For 11 crystals of space group Ama2, the following table gives the density and volume per atom as calculated with PET-OMat-S in UPET. The mean atomic mass is not a result of the calculations. It follows directly from the formula.

| crystal | density (g/cm³) | volume per atom (Å³) | mean atomic mass (u) |
|---|---|---|---|
| SiC | 2.951 | 11.283 | 20.0 |
| Cu2ZnSnS4 | 4.442 | 20.534 | 54.9 |
| AgGaS2 | 4.473 | 22.433 | 60.4 |
| TiZnCu2Se2S2 | 4.607 | 20.835 | 57.8 |
| BaMgTe2O7 | 5.393 | 14.802 | 48.1 |
| NbV2Ga | 7.285 | 15.074 | 66.1 |
| LaZnCo2Ni2 | 8.139 | 14.946 | 73.3 |
| Mn2RuGe | 9.213 | 12.779 | 70.9 |
| HfMnZn | 10.919 | 15.147 | 99.6 |
| TaW2Mo | 15.880 | 16.851 | 161.1 |
| TaW | 17.316 | 17.490 | 182.4 |

Looking down the density column, the largest value belongs to TaW (17.316 g/cm³) and the smallest to SiC (2.951 g/cm³). If you sort the crystals by density, the mean atomic mass generally climbs along with it, if not at every single step. Not all crystals follow this pattern. The density is higher for BaMgTe2O7 (5.393 g/cm³) than for AgGaS2 (4.473 g/cm³), whereas the mean atomic mass of BaMgTe2O7 (48.1 u) is lower than that of AgGaS2 (60.4 u). The heavier atoms of AgGaS2 would suggest a higher density, yet it is less dense than BaMgTe2O7. The explanation lies in the volume per atom: 22.433 Å³ for AgGaS2 and 14.802 Å³ for BaMgTe2O7. As density is mean atomic mass over volume per atom, the larger volume decides the outcome. Taking the 3 crystals that contain sulfur on their own, their density averages 4.507 g/cm³. For the remaining crystals the mean is 9.637 g/cm³.